Calculated quantities: Debye temperature and elastic constant C44. Set: 11 crystals of three elements. Method: MACE-MPA-0. Program: MACE. Mean atomic masses are obtained from the formulas, not from the calculations.

| crystal | elastic Debye temperature (K) | C44 (GPa) | mean atomic mass (u) |
|---|---|---|---|
| CoNiCu (I4mm) | 441 | 108.88 | 60.39 |
| HfMo2N3 (P-3m1) | 551 | 145.03 | 68.74 |
| Fe3NiN (Pm-3m) | 532 | 93.66 | 48.05 |
| HfGeN2 (P4/mmm) | 338 | 16.16 | 69.78 |
| La3Au3As4 (I-43d) | 191 | 23.02 | 130.73 |
| Mg2In2O5 (P6_3/mmc) | 410 | 45.80 | 39.80 |
| CoNiCu2 (P4mm) | 420 | 99.38 | 61.18 |
| TiTaCo (P3m1) | 232 | 52.82 | 95.92 |
| AlCoNi (half-Heusler) | 251 | 20.37 | 48.20 |
| WMo3N4 (P-6m2) | 675 | 194.96 | 65.96 |
| ScInN2 (P4/mmm) | 610 | 119.74 | 46.95 |

Of all entries, WMo3N4 has the highest elastic constant C44, 194.96 GPa, and HfGeN2 the lowest, 16.16 GPa. On the whole, Debye temperature follows elastic constant C44. Entries with a higher elastic constant C44 mostly show a higher Debye temperature. La3Au3As4 and HfGeN2 deviate from this tendency. La3Au3As4 has the higher elastic constant C44 of the two (23.02 GPa against 16.16 GPa), yet its Debye temperature is lower than that of HfGeN2 (191 K against 338 K). Mean elastic constant C44: 113.91 GPa for the 5 crystals that contain nitrogen, 58.38 GPa for the remaining crystals.